### Elastic constant C13 and transverse speed of sound of crystals that contain niobium

The table below holds 6 crystals that contain niobium. Its columns give the elastic constant C13 and transverse speed of sound. The values come from calculations with AM05 in SIESTA 5.4.2.

```
crystal     structure  C13 (GPa)  transverse speed of sound (km/s)
NbN            I4_1md        158                             5.518
NbAs           I4_1md        122                             3.444
BaSr2Nb3O9      P-3m1        137                             3.945
NbP            I4_1md        137                             4.146
LiNbO3            R3c         63                             3.704
TaNbC2         P4/mmm        151                             4.340
```

The elastic constant C13 and the transverse speed of sound tend to go together. A higher elastic constant C13 mostly comes with a higher transverse speed of sound. Compare NbAs with LiNbO3. The elastic constant C13 of NbAs is higher, 122 GPa against 63 GPa. But the transverse speed of sound of NbAs is lower, 3.444 km/s against 3.704 km/s.